Each of the 16 point defects in crystals that contain caesium in the table was calculated with PBE in VASP, and the columns give the maximum atomic spin moment and gap between filled and empty levels that came out.

```json
[
  {"crystal": "CsK3Br4", "crystal structure": "Im-3m", "defect": "25% Se", "max. spin moment of an atom (μB)": 0.489, "gap between filled and empty levels (eV)": 0.000},
  {"crystal": "CsI3", "crystal structure": "Pnma", "defect": "25% Ba", "max. spin moment of an atom (μB)": 0.325, "gap between filled and empty levels (eV)": 0.486},
  {"crystal": "CsRb3ICl3", "crystal structure": "Pm-3m", "defect": "Te-doped, cell of 32 atoms", "max. spin moment of an atom (μB)": 0.419, "gap between filled and empty levels (eV)": 0.000},
  {"crystal": "CsRbTeBr6", "crystal structure": "F-43m", "defect": "Rb vacancy, cell of 35 atoms", "max. spin moment of an atom (μB)": 0.029, "gap between filled and empty levels (eV)": 0.000},
  {"crystal": "CsRbCl2O6", "crystal structure": "R3m", "defect": "Cl vacancy (site 2 of 2), cell of 29 atoms", "max. spin moment of an atom (μB)": 0.338, "gap between filled and empty levels (eV)": 1.157},
  {"crystal": "Cs2SrV4O12", "crystal structure": "P4/mmm", "defect": "8.33% F", "max. spin moment of an atom (μB)": 0.378, "gap between filled and empty levels (eV)": 0.000},
  {"crystal": "Cs3La3Si2I4", "crystal structure": "Cc", "defect": "Ba-doped, cell of 24 atoms", "max. spin moment of an atom (μB)": 0.087, "gap between filled and empty levels (eV)": 0.041},
  {"crystal": "CsLiTeO4", "crystal structure": "I-4", "defect": "V-doped, cell of 28 atoms", "max. spin moment of an atom (μB)": 0.219, "gap between filled and empty levels (eV)": 0.089},
  {"crystal": "Cs2PtCl6", "crystal structure": "Fm-3m", "defect": "Te-doped, cell of 36 atoms", "max. spin moment of an atom (μB)": 0.465, "gap between filled and empty levels (eV)": 0.000},
  {"crystal": "Cs2LiCl3", "crystal structure": "Cmcm", "defect": "Te-doped, cell of 24 atoms", "max. spin moment of an atom (μB)": 0.431, "gap between filled and empty levels (eV)": 0.287},
  {"crystal": "CsTlSnF6", "crystal structure": "P3m1", "defect": "F interstitial, cell of 28 atoms", "max. spin moment of an atom (μB)": 0.386, "gap between filled and empty levels (eV)": 0.378},
  {"crystal": "Cs2CrAgCl6", "crystal structure": "P-3m1", "defect": "Cs interstitial, cell of 31 atoms", "max. spin moment of an atom (μB)": 3.597, "gap between filled and empty levels (eV)": 0.632},
  {"crystal": "CsCdF3", "crystal structure": "R-3m", "defect": "14.3% Au, +3% biaxial strain in the (111) plane", "max. spin moment of an atom (μB)": 0.593, "gap between filled and empty levels (eV)": 0.687},
  {"crystal": "Cs6ZnCdBr10", "crystal structure": "I-42m", "defect": "Cs interstitial, cell of 37 atoms", "max. spin moment of an atom (μB)": 0.250, "gap between filled and empty levels (eV)": 0.342},
  {"crystal": "Cs2NaYF6", "crystal structure": "Fm-3m", "defect": "Cs vacancy, cell of 29 atoms", "max. spin moment of an atom (μB)": 0.076, "gap between filled and empty levels (eV)": 0.000},
  {"crystal": "Cs2HfCl6", "crystal structure": "Fm-3m", "defect": "Te-doped, cell of 36 atoms", "max. spin moment of an atom (μB)": 0.426, "gap between filled and empty levels (eV)": 0.000}
]
```

We looked for a trend between the maximum atomic spin moment and the gap between filled and empty levels here and found none worth stating.